Density of states near the Fermi level and work function across films with (110) faces

Calculated density of states near the Fermi level and work function for 16 films with (110) faces follow. Method: PBEsol, program: Quantum ESPRESSO.

| crystal | crystal structure | film | DOS within 0.2 eV of the Fermi level (states/eV per atom) | work function (eV) |
|---|---|---|---|---|
| La2CdHg(110) | – | 11 Å, Hg at the surface | 1.1 | 3.0 |
| ScAg(110) | – | 7 Å, Sc at the surface | 1.2 | 3.6 |
| InPd(110) | – | 14 Å, In at the surface | 0.4 | 4.6 |
| VNi2(110) | Immm | 4.1 Å | 0.8 | 4.8 |
| AlCo2Ge(110) | – | 8 Å, Ge at the surface | 0.6 | 4.9 |
| V(110) | bcc | 4.2 Å | 1.7 | 4.8 |
| LiGa2Ir(110) | – | 8 Å, Li at the surface | 0.4 | 4.1 |
| Co3IrRu(110) | I4mm | 3.7 Å | 1.5 | 5.1 |
| Ta(110) | bcc | 16.3 Å | 1.3 | 4.8 |
| Al6Rh5Ru5Ge4(110) | – | 10 Å, Ge at the surface | 0.5 | 4.9 |
| HfTiSi2(110) | Pmc2_1 | 9.0 Å | 0.7 | 3.4 |
| Al4Ni3(110) | C2/m | 3.6 Å | 0.6 | 4.4 |
| Ni4Au2SiSn(110) | – | 9 Å, Si at the surface | 0.7 | 5.1 |
| TiAl(110) | Pmmm | 4.7 Å | 1.3 | 4.2 |
| NiS2(110) | Pa-3 | 5.9 Å | 0.7 | 5.1 |
| TaAlRu2(110) | P4/mmm | 6.5 Å | 0.8 | 4.8 |

The table gives no clear connection between work function and density of states near the Fermi level.